### Table of band gaps for crystals that contain lutetium

Here we look at 9 crystals that contain lutetium. Their band gaps were calculated with HSE06 in VASP 6.6.1 and are given in the table. We took the crystal structures as relaxed beforehand with r2SCAN. The mean atomic mass in the table is not a result of the calculations. It follows directly from the formula.

| crystal | band gap (eV) | mean atomic mass (u) |
|---|---|---|
| LuScB2O6 (R-3) | 6.61 | 33.75 |
| LuYV2O8 (I-4) | 4.28 | 41.15 |
| LuTa2InO8 (P2) | 5.31 | 64.97 |
| LuTaO4 (Cmmm) | 4.24 | 69.99 |
| Lu2BeP2S (P-6m2) | 1.65 | 75.49 |
| LuAl2BiO6 (P4/mmm) | 4.23 | 53.39 |
| La2LuTaO7 (Cmmm) | 4.44 | 67.79 |
| NaLuRhSb (F-43m) | 0.30 | 105.66 |
| LuScSi2O7 (C2/c) | 6.48 | 35.28 |

The mean atomic mass and the band gap mostly move in opposite directions here. LuTa2InO8 and LuYV2O8 go against this. Although LuTa2InO8 has the higher mean atomic mass of the two, 64.97 u against 41.15 u, its band gap is larger, 5.31 eV against 4.28 eV. The largest band gap belongs to LuScB2O6 (6.61 eV). The smallest band gap belongs to NaLuRhSb (0.30 eV).